Change in volume per atom, distance to the site's neighbours and gap between filled and empty levels for a set of gallium-doped crystals that contain nitrogen

The following 8 gallium-doped crystals that contain nitrogen were calculated with LDA, using VASP. For each crystal the table shows the change in volume per atom, distance to the site's neighbours and gap between filled and empty levels.

| crystal | crystal structure | defect | change in volume (%) | mean distance to neighbours (Å) | gap between filled and empty levels (eV) |
|---|---|---|---|---|---|
| YSc2AlN4 | P2/m | Ga-doped, cell of 32 atoms | 0.6 | 2.25 | 0.1 |
| Sc2AlN3 | Cmcm | Ga-doped, cell of 24 atoms | 0.8 | 2.18 | 0.3 |
| InAlN2 | P3m1 | Ga-doped, cell of 36 atoms | 0.4 | 1.99 | 1.0 |
| AlN | wurtzite | Ga-doped, cell of 48 atoms | 0.4 | 1.93 | 4.2 |
| Si5GeN8 | I-4 | Ga-doped, cell of 28 atoms | 1.9 | 1.91 | 0.0 |
| Si3N4 | I-43d | Ga-doped, cell of 28 atoms | 2.0 | 1.89 | 0.0 |
| Ge3Sn3N8 | Pm | Ga-doped, cell of 28 atoms | -1.4 | 1.89 | 0.0 |
| Si3Ge3N8 | Pm | Ga-doped, cell of 28 atoms | 2.2 | 1.86 | 0.0 |

The 4 crystals that contain aluminium have a mean gap between filled and empty levels of 1.4 eV, compared with 0.0 eV for the others. The gap between filled and empty levels and the distance to the site's neighbours tend to go together in this table: a larger gap between filled and empty levels usually comes with a larger distance to the site's neighbours. Ga-doped AlN and Ga-doped YSc2AlN4 go against this trend. Ga-doped AlN has the larger gap between filled and empty levels of the two (4.2 eV against 0.1 eV), yet its distance to the site's neighbours (1.93 Å) is smaller than that of Ga-doped YSc2AlN4 (2.25 Å).